### Volume per atom and density for a set of crystals that contain phosphorus

Listed below are the volume per atom and density of 10 crystals that contain phosphorus, as calculated with PBEsol in the unnamed plane-wave code. Of the listed quantities, only the mean atomic mass is not a calculated result, since the formula fixes it.

```
crystal,structure,mean atomic mass (u),volume per atom (Å³),density (g/cm³)
Ga4SbAsP2,R3m,67,22.743,4.9
Al6AsP5,P3m1,33,20.840,2.6
BePbP2,R3m,70,20.735,5.6
LiTaTlP3,Ama2,81,18.979,7.1
Sr2CaMgCu4P4,C2/m,51,18.201,4.7
Nb4As3P,P1,78,16.743,7.8
TaAsP,C2/m,96,16.508,9.6
CaZnNiP2,I-4m2,45,15.451,4.9
Ta2V2Si4AsP3,I4mm,62,14.159,7.3
SbPO4,Cmmm,36,10.818,5.5
```

Of all entries, TaAsP has the highest density (9.6 g/cm³) and Al6AsP5 the lowest (2.6 g/cm³). Crystals with a higher density mostly have a higher mean atomic mass as well, though the rule does not hold for every pair. Against this tendency, Ta2V2Si4AsP3 has a higher density than BePbP2 (7.3 g/cm³ against 5.6 g/cm³) but a lower mean atomic mass (62 u against 70 u). More room per atom makes BePbP2 less dense than Ta2V2Si4AsP3, despite its heavier atoms. The volume per atom is 20.735 Å³ for BePbP2 and 14.159 Å³ for Ta2V2Si4AsP3. Similar density (5.6 g/cm³ for BePbP2, 5.5 g/cm³ for SbPO4) goes here with a clearly different mean atomic mass (70 u and 36 u).